Below are mean nearest-neighbour distance, shear modulus and bulk modulus for 20 crystals of space group Cm that contain carbon. All numbers come from our own MACE-MPA-0 calculations in MACE.

```
crystal      mean nearest-neighbour distance (Å)  shear modulus (GPa)  bulk modulus (GPa)
NaLi2C3N3O3                               1.4645                 6.62                  26
In6Te2C3S                                 2.3343                16.23                  33
Si3Sn2C                                   2.1606                25.90                  70
Si5Ge2Sn2C                                2.2534                31.15                  68
Ge7C                                      2.2398                32.96                  71
Si5GeSn2C2                                2.0985                37.77                  86
Si6Ge2SnC3                                2.0455                40.89                 110
YScC3N6                                   1.4136                41.67                 116
TaSi3Ge2C2                                2.0509                45.49                 110
Si5SnC2                                   2.0430                50.20                  98
SiGe4C5                                   1.8657                87.49                 166
MoSi3C4                                   1.9034               102.28                 186
ZrCrCN                                    2.1192               104.53                 206
HfCrCN                                    2.1128               121.37                 235
TiCrCN                                    2.0153               130.65                 229
Ta3NbC5                                   2.1784               141.92                 225
Zr2Hf4CN5                                 2.2561               151.02                 268
Ti3NbCN3                                  2.1081               163.61                 265
Zr2Hf4C3N3                                2.2677               178.07                 269
Hf2Ta3CrC6                                2.1874               191.18                 295
```

We see a general tendency for a higher shear modulus to go with a higher bulk modulus. Compare Si5SnC2 with YScC3N6: the shear modulus of Si5SnC2 is higher (50.20 GPa against 41.67 GPa), and still its bulk modulus is lower, at 98 GPa against 116 GPa. One more counterexample comes from Ta3NbC5 and HfCrCN. For shear modulus, we get 141.92 GPa for Ta3NbC5 and 121.37 GPa for HfCrCN. For bulk modulus, we get 225 GPa for Ta3NbC5 and 235 GPa for HfCrCN. So Ta3NbC5 has the higher shear modulus but the lower bulk modulus. Down one group of the periodic table the shear modulus follows no single direction: TiCrCN 130.65 GPa, ZrCrCN 104.53 GPa, HfCrCN 121.37 GPa. Among these crystals, Hf2Ta3CrC6 shows the highest shear modulus (191.18 GPa), while NaLi2C3N3O3 shows the lowest (6.62 GPa). For the 4 entries that contain hafnium, the mean shear modulus comes to 160.41 GPa. The other entries give 66.21 GPa.